## Calculated maximum zone-centre phonon frequency without LO shift, minimum optical phonon frequency and mean nearest-neighbour distance for crystals of three elements

This table covers 12 crystals of three elements. It shows maximum zone-centre phonon frequency without LO shift, minimum optical phonon frequency and mean nearest-neighbour distance. Each value is a PET-OMat-S result from UPET 0.3.1.

| crystal | max. phonon at Γ, no LO shift (cm⁻¹) | min. optical phonon at Γ (cm⁻¹) | mean nearest-neighbour distance (Å) |
|---|---|---|---|
| Fe3NiB4 (Pm) | 769.00 | 193.35 | 1.9623 |
| WMo2C3 (P-6m2) | 710.54 | 153.95 | 2.2006 |
| CrAl8Mo (C2/m) | 367.06 | 98.51 | 2.6572 |
| TiTaGe2 (Pmmm) | 223.21 | 93.19 | 2.7871 |
| TiAlAg2 (P4/mmm) | 223.03 | 82.30 | 2.8144 |
| Ni6AuHg (P-6m2) | 243.39 | 64.98 | 2.5288 |
| Li3Mg3Ag2 (Amm2) | 361.67 | 62.31 | 2.8956 |
| NbW4C5 (I4/mmm) | 645.06 | 38.91 | 2.1728 |
| ZnHg2Te3 (Imm2) | 159.39 | 24.82 | 2.7494 |
| HfTa3Si4 (Pmm2) | 387.06 | 13.65 | 2.6702 |
| Zr3Ag3Au2 (Pmm2) | 205.32 | −54.49 | 2.9122 |
| Be3BiSb (Pmm2) | 448.85 | −81.86 | 2.5065 |

Of all the crystals here, Fe3NiB4 has the highest maximum zone-centre phonon frequency without LO shift. Its value is 769.00 cm⁻¹. The lowest maximum zone-centre phonon frequency without LO shift is that of ZnHg2Te3, 159.39 cm⁻¹. In most cases, the maximum zone-centre phonon frequency without LO shift is lower when the mean nearest-neighbour distance is larger. This is a tendency, not a law. Take Li3Mg3Ag2 and ZnHg2Te3. Li3Mg3Ag2 has the larger mean nearest-neighbour distance, 2.8956 Å against 2.7494 Å. But its maximum zone-centre phonon frequency without LO shift is higher, 361.67 cm⁻¹ against 159.39 cm⁻¹. Look at the signs in this table. A negative frequency here stands for an imaginary one. Imaginary frequencies mean the structure is not stable in this form.